For this exercise we take 8 crystals that contain tantalum and tabulate their formation energy and density, values that were calculated with PBEsol using GPAW. Unlike the other columns, the mean atomic mass needs no calculation of this kind, since it follows from the formula.

```
crystal      structure  formation energy (eV/atom)  density (g/cm³)  mean atomic mass (u)
Ti3TaSi8          Pmm2                       −0.59             5.38                 45.77
TaNb2C3          P-6m2                       −0.45             8.67                 67.13
TaNbB2              Cc                       −0.87            11.01                 73.87
TiTa2Si3Ge3         C2                       −0.50             8.79                 79.10
ScTaGa2As2        F222                       −0.48             8.57                 85.87
TiTaW5Mo           R3m                       −0.07            16.36                155.50
BaLu2Ta          P-6m2                        0.45            10.08                167.06
TaRhIr2         P4/mmm                       −0.66            19.08                167.07
```

As a rule, though not without exceptions, a higher mean atomic mass goes together with a higher density in this table. ScTaGa2As2 and TaNbB2 go against this tendency. ScTaGa2As2 has the higher mean atomic mass (85.87 u against 73.87 u), yet its density is lower: 8.57 g/cm³ against 11.01 g/cm³. Why is ScTaGa2As2 less dense than TaNbB2 when its atoms are heavier? The answer is the room those atoms take up. With a volume per atom of 16.6 Å³, against 11.1 Å³ for TaNbB2, the denominator in mean atomic mass over volume per atom grows by more than the numerator, and the density of ScTaGa2As2 comes out lower.